Computed density, band gap and volume per atom across crystals with the rock-salt structure

The table below lists the density, band gap and volume per atom of 21 crystals with the rock-salt structure, calculated with HSE06 in VASP. Unlike the other columns, the mean atomic mass is taken from the formula rather than calculated.

| crystal | density (g/cm³) | mean atomic mass (u) | band gap (eV) | volume per atom (Å³) |
|---|---|---|---|---|
| PbTe | 8.07 | 167 | 1.1 | 34.5 |
| PbS | 7.47 | 120 | 0.9 | 26.6 |
| InAs | 6.83 | 95 | 0.0 | 23.1 |
| SnTe | 6.41 | 123 | 0.2 | 31.9 |
| GaAs | 6.36 | 72 | 0.0 | 18.9 |
| BaO | 5.89 | 77 | 3.3 | 21.6 |
| SrO | 5.00 | 52 | 4.7 | 17.2 |
| BaTe | 4.99 | 132 | 2.3 | 44.1 |
| TiC | 4.98 | 30 | 0.0 | 10.0 |
| BaS | 4.22 | 85 | 3.0 | 33.3 |
| AlN | 4.16 | 20 | 6.1 | 8.2 |
| CsI | 3.66 | 130 | 4.9 | 59.0 |
| MgO | 3.62 | 20 | 6.5 | 9.2 |
| NaI | 3.60 | 75 | 4.7 | 34.6 |
| CsH | 3.43 | 67 | 3.2 | 32.4 |
| CaO | 3.35 | 28 | 5.3 | 13.9 |
| RbBr | 3.22 | 83 | 5.4 | 42.7 |
| KI | 3.02 | 83 | 4.9 | 45.6 |
| NaF | 2.79 | 21 | 8.4 | 12.5 |
| RbCl | 2.72 | 60 | 6.2 | 36.9 |
| KF | 2.48 | 29 | 8.1 | 19.5 |

By and large, band gap decreases as density increases across these crystals. Against the tendency, MgO shows a higher density than KI (3.62 g/cm³ vs. 3.02 g/cm³), while its band gap is larger (6.5 eV vs. 4.9 eV).

SrO and TiC have nearly the same density (5.00 g/cm³ and 4.98 g/cm³) but clearly different band gaps (4.7 eV and 0.0 eV). Band gap decreases at every step of the series MgO 6.5 eV, CaO 5.3 eV, SrO 4.7 eV, BaO 3.3 eV, where a single element moves down its group. Mean band gap: 1.2 eV for the 3 crystals that contain tellurium, 4.2 eV for all others.